### Calculated densities for crystals of space group I-4m2

Below are calculated densities for 8 crystals of space group I-4m2. Method: HSE06, program: VASP 6.6.1. No calculation is behind the mean atomic mass. It is read off the formula. These results don't show whether each crystal can be made. Some have only been described on paper.

```
crystal     density (g/cm³)  mean atomic mass (u)
ZrSnO4                  5.4                  45.7
Be2Cd3Se4S              5.1                  70.3
GaInAsP                 5.0                  72.6
Al2InAs3                4.4                  65.6
Al2InP3                 3.3                  43.6
TaVBi2O8                7.2                  64.8
Hf2SiGeO8               7.3                  48.8
Al2InSb3                4.7                  89.0
```

Mean atomic mass and density show no clear connection in this set of crystals. Averaged over the 3 crystals that contain oxygen, the density is 6.6 g/cm³. For the rest it is 4.5 g/cm³. The series Al2InP3 3.3 g/cm³, Al2InAs3 4.4 g/cm³, Al2InSb3 4.7 g/cm³ swaps one element for the next one down the group, and the density climbs every time.